Listed here are 11 crystals that contain iridium with their longitudinal speed of sound and linear thermal expansion coefficient at 300 K. These are calculated values, obtained with PBEsol in Quantum ESPRESSO, not measurements. The mean atomic mass listed here follows from the formula alone and is not an output of the calculations.

```json
[
  {"crystal": "PtIr3", "structure": "Cu3Au type", "longitudinal speed of sound (km/s)": 5.24, "linear thermal expansion at 300 K (×10⁻⁶/K)": 6.7, "mean atomic mass (u)": 192.94},
  {"crystal": "HfIr3", "structure": "Cu3Au type", "longitudinal speed of sound (km/s)": 5.07, "linear thermal expansion at 300 K (×10⁻⁶/K)": 6.5, "mean atomic mass (u)": 188.79},
  {"crystal": "LaIr2", "structure": "cubic Laves", "longitudinal speed of sound (km/s)": 4.33, "linear thermal expansion at 300 K (×10⁻⁶/K)": 7.9, "mean atomic mass (u)": 174.45},
  {"crystal": "TiIr3", "structure": "Cu3Au type", "longitudinal speed of sound (km/s)": 5.59, "linear thermal expansion at 300 K (×10⁻⁶/K)": 6.5, "mean atomic mass (u)": 156.13},
  {"crystal": "Ir2P", "structure": "antifluorite", "longitudinal speed of sound (km/s)": 5.22, "linear thermal expansion at 300 K (×10⁻⁶/K)": 7.1, "mean atomic mass (u)": 138.47},
  {"crystal": "IrRu2", "structure": "CdI2 type", "longitudinal speed of sound (km/s)": 6.48, "linear thermal expansion at 300 K (×10⁻⁶/K)": 6.6, "mean atomic mass (u)": 131.45},
  {"crystal": "CuIr", "structure": "P4/mmm", "longitudinal speed of sound (km/s)": 4.76, "linear thermal expansion at 300 K (×10⁻⁶/K)": 10.0, "mean atomic mass (u)": 127.88},
  {"crystal": "CuIr", "structure": "WC type", "longitudinal speed of sound (km/s)": 4.93, "linear thermal expansion at 300 K (×10⁻⁶/K)": 9.0, "mean atomic mass (u)": 127.88},
  {"crystal": "Nb6IrSn", "structure": "Pm-3", "longitudinal speed of sound (km/s)": 5.52, "linear thermal expansion at 300 K (×10⁻⁶/K)": 6.9, "mean atomic mass (u)": 108.55},
  {"crystal": "Sc3Ag2Ir", "structure": "P-3m1", "longitudinal speed of sound (km/s)": 4.51, "linear thermal expansion at 300 K (×10⁻⁶/K)": 12.0, "mean atomic mass (u)": 90.47},
  {"crystal": "NiIr3Si8", "structure": "Pm-3m", "longitudinal speed of sound (km/s)": 5.55, "linear thermal expansion at 300 K (×10⁻⁶/K)": 7.3, "mean atomic mass (u)": 71.67}
]
```

As a rule, crystals with a larger linear thermal expansion coefficient at 300 K have a lower longitudinal speed of sound, though the tendency is not strict. Compare NiIr3Si8 with HfIr3: the linear thermal expansion coefficient at 300 K of NiIr3Si8 is larger (7.3 ×10⁻⁶/K against 6.5 ×10⁻⁶/K), while its longitudinal speed of sound is higher (5.55 km/s against 5.07 km/s). This runs against the tendency. Another case that does not follow the tendency involves CuIr (P4/mmm) and LaIr2. With 10.0 ×10⁻⁶/K, the linear thermal expansion coefficient at 300 K of CuIr (P4/mmm) is larger than the 7.9 ×10⁻⁶/K of LaIr2, while the longitudinal speed of sound of CuIr (P4/mmm) is higher, 4.76 km/s against 4.33 km/s. PtIr3 and IrRu2 have nearly the same linear thermal expansion coefficient at 300 K (6.7 ×10⁻⁶/K and 6.6 ×10⁻⁶/K), but clearly different longitudinal speeds of sound: 5.24 km/s and 6.48 km/s.